## Crystals that contain lanthanum: calculated mean nearest-neighbour distance, net spin moment per atom and density

For 12 crystals that contain lanthanum, the mean nearest-neighbour distance, net spin moment per atom and density listed in the table are results of calculations carried out with VASP 6.6.1 at the PBEsol level.

```
crystal      structure  mean nearest-neighbour distance (Å)  net moment per atom (μB)  density (g/cm³)
LaCoAuGe2        I-4m2                                 2.65                     0.274              9.7
LaCoAgGe2        I-4m2                                 2.64                     0.256              8.1
LaFeBiO         P4/nmm                                 2.52                     0.624              8.6
LaFeNi4          P-6m2                                 2.50                     0.635              8.6
La2Zn2CoNi7      P-6m2                                 2.50                     0.128              8.5
LaNdZr2O7         Imma                                 2.15                     0.273              6.3
La3VO6           P-62m                                 2.12                     0.198              4.8
CaLa2MnO6          R-3                                 2.03                     0.300              6.1
La2V2O7          Fd-3m                                 2.03                     0.182              6.0
La2AlRuO6          R-3                                 2.01                     0.100              7.3
NaLa2FeO6          R-3                                 1.99                     0.300              6.2
LaAl2FeO6       P4/mmm                                 1.98                     0.500              5.7
```

Taken together, the entries show the mean nearest-neighbour distance growing with the density in most cases, so that a higher density mostly goes with a larger mean nearest-neighbour distance. One pair that goes against it is NaLa2FeO6 and La3VO6. Although NaLa2FeO6 has the higher density, 6.2 g/cm³ compared with 4.8 g/cm³, its mean nearest-neighbour distance of 1.99 Å is smaller than the 2.12 Å of La3VO6. The highest density in the set belongs to LaCoAuGe2 (9.7 g/cm³), and the lowest to La3VO6 (4.8 g/cm³).